Calculated density of states near the Fermi level and Fermi velocity of 8 crystals of space group R-3m. Method BLYP, program VASP 6.6.1. Structures were relaxed beforehand with PBEsol. The mean atomic mass is not a calculated result. It follows from the formula.

| crystal | DOS within 0.2 eV of the Fermi level (states/eV per atom) | mean Fermi velocity (×10⁵ m/s) | mean atomic mass (u) |
|---|---|---|---|
| VSnO2 | 0.966 | 2.05 | 50 |
| VPbO2 | 0.993 | 2.06 | 73 |
| Ta3Al | 0.827 | 4.50 | 142 |
| GaInTe2 | 0.430 | 8.96 | 110 |
| AlMo3 | 0.838 | 4.34 | 79 |
| Nb3Al | 0.812 | 4.54 | 76 |
| AlW3 | 0.682 | 4.63 | 145 |
| AlRe3 | 0.754 | 4.65 | 146 |

Density of states near the Fermi level tends to fall as Fermi velocity rises in this table. Against the trend, VPbO2 has a higher Fermi velocity than VSnO2, 2.06 ×10⁵ m/s against 2.05 ×10⁵ m/s, while its density of states near the Fermi level of 0.993 states/eV per atom is higher than the 0.966 states/eV per atom of VSnO2.